A table of distance to the site's neighbours and density of states near the Fermi level for point defects in crystals that contain zirconium

We report the distance to the site's neighbours and density of states near the Fermi level of 6 point defects in crystals that contain zirconium, calculated at the TPSS level with VASP.

```
crystal     crystal structure  defect  mean distance to neighbours (Å)  DOS within 0.4 eV of the Fermi level (states/eV per atom)
ZrHfN2                  P-6m2   25% C                           2.2836                                                        0.3
Zr2InN               P6_3/mmc   25% P                           2.5051                                                        0.4
Zr2TiPdSi4                 Pm  25% Ge                           2.8411                                                        0.4
ZrWS2                    Pmm2  25% Se                           2.6044                                                        0.6
ZrTiPb2                  Pmma   25% W                           3.1783                                                        0.7
YZrHf2                   Pmm2   25% W                           3.1667                                                        1.2
```

- The density of states near the Fermi level and the distance to the site's neighbours broadly rise together: where the density of states near the Fermi level is higher, the distance to the site's neighbours is mostly larger.
- The trend does not hold for ZrWS2 with 25% Se and Zr2TiPdSi4 with 25% Ge. Although ZrWS2 with 25% Se has the higher density of states near the Fermi level (0.6 states/eV per atom versus 0.4 states/eV per atom), its distance to the site's neighbours of 2.6044 Å is smaller than the 2.8411 Å of Zr2TiPdSi4 with 25% Ge.
- In this set, the density of states near the Fermi level spans 0.3 states/eV per atom (ZrHfN2 with 25% C) to 1.2 states/eV per atom (YZrHf2 with 25% W).